# Table of density of states near the Fermi level, maximum atomic spin moment and formation energy for crystals of space group Amm2

The table below lists the density of states near the Fermi level, maximum atomic spin moment and formation energy of 15 crystals of space group Amm2, all calculated with PBE in VASP.

| crystal | DOS within 0.2 eV of the Fermi level (states/eV per atom) | max. spin moment of an atom (μB) | formation energy (eV/atom) |
|---|---|---|---|
| VMoO5 | 0.35 | 0.52 | −2.0707 |
| Mg2ZnCuO4 | 0.47 | 0.60 | −1.7357 |
| FeCoP | 0.53 | 1.97 | −0.5223 |
| NaLaRu2O6 | 0.54 | 0.46 | −1.6878 |
| MnFeB2 | 0.54 | 1.80 | −0.4479 |
| TaVS5 | 0.62 | 1.05 | −0.4830 |
| MnFeNi5Pd | 0.71 | 3.45 | −0.0976 |
| Mn3CuAu2Sn2 | 0.74 | 3.37 | 0.1049 |
| TiAl2CoPt2 | 0.75 | 0.08 | −0.7467 |
| HfTiFe2H2 | 0.77 | 0.28 | −0.2082 |
| Co9Cu | 0.80 | 1.63 | 0.0368 |
| Co9Ag | 0.82 | 1.70 | 0.1366 |
| Co9Pd | 0.88 | 1.72 | 0.0261 |
| Mn3Ni3Ge2 | 0.93 | 2.24 | −0.1268 |
| Co7Ru | 1.09 | 1.66 | 0.0653 |

The highest density of states near the Fermi level belongs to Co7Ru (1.09 states/eV per atom), the lowest to VMoO5 (0.35 states/eV per atom). Formation energy and density of states near the Fermi level tend to move together here. The crystals with a higher formation energy mostly show a higher density of states near the Fermi level. Compare Mn3CuAu2Sn2 and Mn3Ni3Ge2: Mn3CuAu2Sn2 has a formation energy of 0.1049 eV/atom and Mn3Ni3Ge2 one of −0.1268 eV/atom, so Mn3CuAu2Sn2 has the higher formation energy. Its density of states near the Fermi level is lower, though: 0.74 states/eV per atom for Mn3CuAu2Sn2, 0.93 states/eV per atom for Mn3Ni3Ge2. Splitting the table: 3 crystals contain oxygen, and their mean density of states near the Fermi level is 0.45 states/eV per atom, against 0.77 states/eV per atom for the remaining ones.